For each of 10 point defects in crystals that contain tungsten, the workflow calculated the change in volume per atom and distance to the site's neighbours with PET-MAD-S 1.6, using UPET. The results are collected in the following table.

<table>
<tr><th>crystal</th><th>crystal structure</th><th>defect</th><th>change in volume (%)</th><th>mean distance to neighbours (Å)</th></tr>
<tr><td>TaW2Mo2N5</td><td>P3m1</td><td>C-doped, cell of 40 atoms</td><td>0.21</td><td>2.18</td></tr>
<tr><td>Nb3W3C5</td><td>Cm</td><td>20% B</td><td>1.29</td><td>2.22</td></tr>
<tr><td>HfWO4</td><td>Cmmm</td><td>25% Sb, −1% biaxial strain in the (001) plane</td><td>3.19</td><td>2.24</td></tr>
<tr><td>ZrTa2WC4</td><td>Cmmm</td><td>Nb-doped, cell of 32 atoms</td><td>0.56</td><td>2.24</td></tr>
<tr><td>WMo3N4</td><td>P3m1</td><td>4.17% O</td><td>0.12</td><td>2.25</td></tr>
<tr><td>W3MoN4</td><td>P-6m2</td><td>F-doped, cell of 24 atoms</td><td>3.63</td><td>2.41</td></tr>
<tr><td>WMo</td><td>CsCl type</td><td>25% Nb</td><td>0.76</td><td>2.75</td></tr>
<tr><td>WSiGe</td><td>Cm</td><td>11.1% Bi</td><td>3.26</td><td>2.78</td></tr>
<tr><td>PdIr2W</td><td>P-6m2</td><td>11.1% Au, +0.75% biaxial strain in the (0001) plane</td><td>0.29</td><td>2.81</td></tr>
<tr><td>NbW2Mo</td><td>P2/m</td><td>12.5% Hf, +1% biaxial strain in the (001) plane</td><td>0.21</td><td>2.81</td></tr>
</table>

Looking at the change in volume per atom column, F-doped W3MoN4 stands at the top with 3.63 %, whereas WMo3N4 with 4.17% O, at 0.12 %, has the smallest change in volume per atom of the table. The values for distance to the site's neighbours and change in volume per atom appear unrelated in this table.